## Calculated elastic constant C33, longitudinal speed of sound and density of crystals of four elements

The calculations covered 12 crystals of four elements. They were done in VASP with PBE. The table records the elastic constant C33, longitudinal speed of sound and density for each.

| crystal | C33 (GPa) | longitudinal speed of sound (km/s) | density (g/cm³) |
|---|---|---|---|
| TaNbAg2O6 (R3) | 209.5 | 4.9 | 7.77 |
| Pb3TeSeS (P3m1) | 66.6 | 3.2 | 7.76 |
| TaPbAsO6 (P312) | 108.3 | 4.7 | 7.26 |
| GaIn2Sb2P (P3m1) | 90.9 | 3.9 | 5.14 |
| AlIn2SbAs2 (I-4m2) | 69.3 | 4.1 | 4.96 |
| ZnCdSeS (P3m1) | 104.3 | 4.0 | 4.84 |
| TiTl2As2S6 (P-3) | 27.4 | 3.1 | 4.74 |
| Be3HgSeS3 (P3m1) | 181.8 | 5.0 | 4.72 |
| MgTi2GeO6 (R3) | 191.2 | 6.8 | 4.25 |
| Mg3Cd3Se5S (P3m1) | 74.1 | 4.0 | 4.18 |
| CaZrSO2 (P4/mmm) | 158.4 | 7.3 | 3.69 |
| K2Ca2BiAs (P4mm) | 30.9 | 3.1 | 3.24 |

A higher elastic constant C33 generally went with a higher longitudinal speed of sound. This was a tendency, not a strict rule. The tendency failed for TaNbAg2O6 and CaZrSO2. TaNbAg2O6 had a higher elastic constant C33 (209.5 GPa against 158.4 GPa). But its longitudinal speed of sound of 4.9 km/s was lower than the 7.3 km/s of CaZrSO2. GaIn2Sb2P was another exception. Its elastic constant C33 was higher than that of AlIn2SbAs2 (90.9 GPa against 69.3 GPa). Yet its longitudinal speed of sound was lower than that of AlIn2SbAs2 (3.9 km/s against 4.1 km/s). The elastic constant C33 ranged from 27.4 GPa for TiTl2As2S6 to 209.5 GPa for TaNbAg2O6. The 4 crystals that contain oxygen had a mean elastic constant C33 of 166.8 GPa. The others averaged 80.7 GPa.